### Results for point defects in crystals that contain oxygen: maximum shift of a host atom and maximum gap near the Fermi level

We calculated the maximum shift of a host atom and maximum gap near the Fermi level of 14 point defects in crystals that contain oxygen with WC, using SIESTA 5.4.2, and collected the results in this table.

```
crystal,crystal structure,defect,max. shift of a host atom (Å),max. gap near the Fermi level (eV)
Zn2SiO4,I-42d,"Li interstitial, cell of 29 atoms",0.281,2.697
MgZn2O3,C2/m,"O vacancy (site 2 of 4), cell of 23 atoms",0.218,1.193
SrCaC2O6,Pmc2_1,"O vacancy (site 1 of 4), cell of 39 atoms",0.638,3.089
Ti3PbO8,Cmmm,"Ti vacancy (site 1 of 2), cell of 23 atoms",0.378,0.665
Ba2SrP2O8,R-3m,"Sr-on-Ba antisite, cell of 26 atoms",0.077,5.441
LiO,P-62m,"Li vacancy (site 2 of 2), cell of 35 atoms",0.157,2.003
MgZnO2,P4/mmm,"Mg-on-Zn antisite, −0.75% biaxial strain in the (001) plane, cell of 32 atoms",0.027,1.978
GaCuO2,P6_3/mmc,"Ga vacancy, −1% biaxial strain in the (0001) plane, cell of 31 atoms",0.167,1.004
AlHO2,–,"O vacancy (3-fold site), sheet, cell of 31 atoms",1.047,5.167
SiSn3O8,Cmmm,"O vacancy (next to 1 Si), cell of 23 atoms",0.640,1.659
AlGa2InO6,Cm,"O vacancy (next to 1 Al and 2 Ga), cell of 29 atoms",0.661,1.530
LaNbO4,I4_1/a,"La vacancy, cell of 23 atoms",0.446,2.899
Mg3Zn2CdO6,P3m1,"Cd-on-Zn antisite (site 1 of 2), cell of 36 atoms",0.193,0.897
Li2O,antifluorite,"Li vacancy, cell of 23 atoms",0.210,5.077
```

Knowing the maximum shift of a host atom of a crystal here doesn't tell you much about its maximum gap near the Fermi level. The 3 crystals that contain magnesium have a mean maximum shift of a host atom of 0.146 Å, the others one of 0.427 Å. The O vacancy in AlHO2 comes out on top for maximum shift of a host atom with 1.047 Å, while the Mg-on-Zn antisite in MgZnO2 sits at the bottom with 0.027 Å.